Calculated lattice parameter c, density and volume per atom of crystals of space group P-62m that contain rhodium

The table below holds the lattice parameter c, density and volume per atom of 8 crystals of space group P-62m that contain rhodium. All values were calculated with r2SCAN in VASP.

| crystal | c (Å) | density (g/cm³) | volume per atom (Å³) |
|---|---|---|---|
| ThAlRh | 4.1585 | 9.759 | 20.53 |
| ThGaRh | 4.0924 | 11.018 | 20.33 |
| HfRhSn | 4.2287 | 11.751 | 18.85 |
| HfRhGe | 3.9137 | 12.057 | 16.25 |
| HfRhSi | 3.8960 | 11.005 | 15.57 |
| MnRhAs | 3.6973 | 8.555 | 15.06 |
| CuRhAs | 3.5586 | 9.327 | 14.32 |
| CoRhAs | 3.5765 | 9.435 | 13.89 |

In the table, the largest lattice parameter c belongs to HfRhSn (4.2287 Å) and the smallest lattice parameter c to CuRhAs (3.5586 Å). As a tendency, crystals whose volume per atom is larger also have a larger lattice parameter c. The tendency does not hold for ThAlRh and HfRhSn: the volume per atom of ThAlRh is larger (20.53 Å³ against 18.85 Å³), but its lattice parameter c, 4.1585 Å, is smaller than that of HfRhSn, 4.2287 Å.